**Comparing elastic constant C13 and elastic constant C12 among crystals that contain platinum**

Using SevenNet 0.13.0 with SevenNet-0, the elastic constant C13 and elastic constant C12 were calculated for 10 crystals that contain platinum, and the results are gathered in the table.

<table>
<tr><th>crystal</th><th>structure</th><th>C13 (GPa)</th><th>C12 (GPa)</th></tr>
<tr><td>MnFe2NiPt2</td><td>P4/mmm</td><td>225</td><td>245.31</td></tr>
<tr><td>FeNiPt</td><td>P3m1</td><td>125</td><td>215.10</td></tr>
<tr><td>PtIrO4</td><td>P-42_1m</td><td>221</td><td>209.63</td></tr>
<tr><td>NiPt2W</td><td>P4/mmm</td><td>234</td><td>205.88</td></tr>
<tr><td>Ni3Pd2Pt3</td><td>P4mm</td><td>204</td><td>196.07</td></tr>
<tr><td>Ni2Pt12Ru</td><td>I4/m</td><td>208</td><td>176.75</td></tr>
<tr><td>Al4AgPtRu2</td><td>R-3m</td><td>141</td><td>151.19</td></tr>
<tr><td>Ni2PtSi6</td><td>P-3m1</td><td>149</td><td>146.63</td></tr>
<tr><td>Zr6Ga2Pt</td><td>P-62m</td><td>89</td><td>103.15</td></tr>
<tr><td>Fe3Co2Pt</td><td>P4/mmm</td><td>119</td><td>93.71</td></tr>
</table>

The elastic constant C13 and the elastic constant C12 tend to rise together, with a higher elastic constant C13 generally accompanied by a higher elastic constant C12. Ni2Pt12Ru does not fit this tendency: its elastic constant C13 is higher than that of FeNiPt (208 GPa against 125 GPa), yet its elastic constant C12 is lower (176.75 GPa against 215.10 GPa).